**Crystals that contain silicon, calculated minimum direct gaps**

Below are minimum direct gaps for 12 crystals that contain silicon. These are calculated values, obtained with G0W0@PBE in ABINIT 10.8.3. Structures were taken from an earlier relaxation with r2SCAN. The mean atomic mass is not a calculated result. It follows from the formula.

```
crystal               mean atomic mass (u)  minimum direct gap (eV)
SiSn (wurtzite)                       73.4                     0.56
Si2GeSn (P-4m2)                       61.9                     0.65
SiGe3 (P-4m2)                         61.5                     1.01
Si3Ge2Sn (P3m1)                       58.0                     0.63
Si3Sn (P-4m2)                         50.7                     0.91
SiGe (zinc blende)                    50.4                     2.31
Si3Ge (P-4m2)                         39.2                     1.14
Si3Ge (P3m1)                          39.2                     1.22
SrAlSiH (P3m1)                        35.9                     1.69
SiGeO4 (Cmmm)                         27.5                     5.34
Mg2Si (antifluorite)                  25.6                     2.35
SiC (wurtzite)                        20.0                     4.94
```

Where the mean atomic mass is higher, the minimum direct gap is mostly smaller. Compare SiGe with Si3Ge (P-4m2). The mean atomic mass is 50.4 u for SiGe and 39.2 u for Si3Ge (P-4m2). The minimum direct gap is 2.31 eV for SiGe and 1.14 eV for Si3Ge (P-4m2), so SiGe has the larger minimum direct gap despite its higher mean atomic mass. Of all crystals listed, SiGeO4 has the largest minimum direct gap (5.34 eV) and SiSn the smallest (0.56 eV). The mean minimum direct gap is 0.69 eV for crystals that contain tin, of which there are 4. For the rest it is 2.50 eV.